# Gallium vacancies: maximum shift of a host atom, outward shift of the neighbours and defect formation energy

Listed below are the maximum shift of a host atom, outward shift of the neighbours and defect formation energy of 12 gallium vacancies, as calculated with SevenNet-0+D3(BJ) in SevenNet 0.13.0.

| crystal | crystal structure | defect | max. shift of a host atom (Å) | mean outward shift of neighbours (Å) | defect formation energy (eV) |
|---|---|---|---|---|---|
| ScAlGa2N4 | P3m1 | Ga vacancy (site 1 of 2), cell of 31 atoms | 0.22 | 0.22 | 7.17 |
| Al2GaBN4 | Aem2 | Ga vacancy, cell of 31 atoms | 0.36 | 0.20 | 6.91 |
| GaIn2N3 | P3m1 | Ga vacancy (site 2 of 2), cell of 35 atoms | 0.55 | 0.44 | 6.73 |
| LaGa2BiO6 | R3 | Ga vacancy (site 2 of 2), cell of 29 atoms | 0.45 | 0.20 | 6.72 |
| GaAlP2 | R3m | Ga vacancy, cell of 27 atoms | 0.36 | −0.34 | 2.92 |
| AlGa2InAsP3 | Pm | Ga vacancy (next to 4 P), cell of 31 atoms | 0.41 | −0.28 | 2.76 |
| Ga2In2SeS3 | P3m1 | Ga vacancy (site 1 of 2), +1.5% biaxial strain in the (0001) plane, cell of 31 atoms | 1.26 | 0.17 | 2.41 |
| Ga4Se3S | P3m1 | Ga vacancy (site 1 of 4), cell of 31 atoms | 1.35 | −0.37 | 1.90 |
| GaIn3Se4 | P3m1 | Ga vacancy, cell of 31 atoms | 1.14 | −0.55 | 1.54 |
| GaSb | zinc blende | Ga vacancy, cell of 31 atoms | 0.32 | −0.32 | 1.07 |
| Ga5Sb2As3 | R3m | Ga vacancy (site 5 of 5), cell of 29 atoms | 0.36 | −0.35 | 0.96 |
| AlGaSbAs | R3m | Ga vacancy, cell of 27 atoms | 0.36 | −0.33 | 0.93 |

Crystals with a larger outward shift of the neighbours mostly have a higher defect formation energy as well, though the rule does not hold for every pair. Against this tendency, the Ga vacancy in AlGaSbAs has a larger outward shift of the neighbours than the Ga vacancy in Ga4Se3S (−0.33 Å against −0.37 Å) but a lower defect formation energy (0.93 eV against 1.90 eV). Each defect is neutral, with its energy given for atoms exchanged with the pure elements.